### Table of density of states near the Fermi level and maximum atomic spin moment for films that contain cobalt

Here the calculated density of states near the Fermi level and maximum atomic spin moment are shown for 6 films that contain cobalt. The values come from r2SCAN calculations carried out in the unnamed code. Before these calculations, the structures had been relaxed with a different method, PBE.

```
crystal,crystal structure,film,DOS within 0.2 eV of the Fermi level (states/eV per atom),max. spin moment of an atom (μB)
FeCo(110),–,"8 Å, Fe at the surface",0.45,3.15
Fe3Co(010),–,"8 Å, Co at the surface",0.67,3.01
Al2CoCu(110),P4/mmm,12.2 Å,0.35,1.21
Mn2CoSi(110),F-43m,7.9 Å,0.66,3.59
Al2CoNi(110),P4/mmm,10.2 Å,0.44,1.07
CoSi(110),CsCl type,9.8 Å,0.31,0.88
```

The maximum atomic spin moment mostly follows the density of states near the Fermi level, so that a higher density of states near the Fermi level tends to come with a larger maximum atomic spin moment. One exception is Fe3Co(010) compared with FeCo(110): its density of states near the Fermi level is higher, 0.67 states/eV per atom against 0.45 states/eV per atom, but its maximum atomic spin moment of 3.01 μB is smaller than the 3.15 μB of FeCo(110). At 3.59 μB, the maximum atomic spin moment of Mn2CoSi(110) is the largest in this set, while CoSi(110) has the smallest maximum atomic spin moment, 0.88 μB.